Computed formation energy and minimum optical phonon frequency across crystals that contain iron

For each of 6 crystals that contain iron, the table gives the formation energy and minimum optical phonon frequency as calculated with PBEsol in GPAW.

| crystal | formation energy (eV/atom) | min. optical phonon at Γ (cm⁻¹) |
|---|---|---|
| Ga2FePt (P4/mmm) | -0.3583 | 87.6 |
| FePt3 (Cu3Au type) | -0.1746 | 109.6 |
| GaFe2Co3 (P4/mmm) | -0.1360 | 145.6 |
| FePd (P4/mmm) | -0.0403 | 176.0 |
| FePd (R-3m) | 0.0353 | 120.7 |
| Mn2FeNi (P4/mmm) | 0.1040 | 209.6 |

The minimum optical phonon frequency and the formation energy broadly move together: crystals with a higher minimum optical phonon frequency generally have a higher formation energy. Compare GaFe2Co3 with FePd (R-3m): the minimum optical phonon frequency is 145.6 cm⁻¹ against 120.7 cm⁻¹, so higher for GaFe2Co3, while the formation energy of GaFe2Co3 is lower, -0.1360 eV/atom against 0.0353 eV/atom. Mn2FeNi has the highest formation energy (0.1040 eV/atom), while Ga2FePt has the lowest formation energy (-0.3583 eV/atom).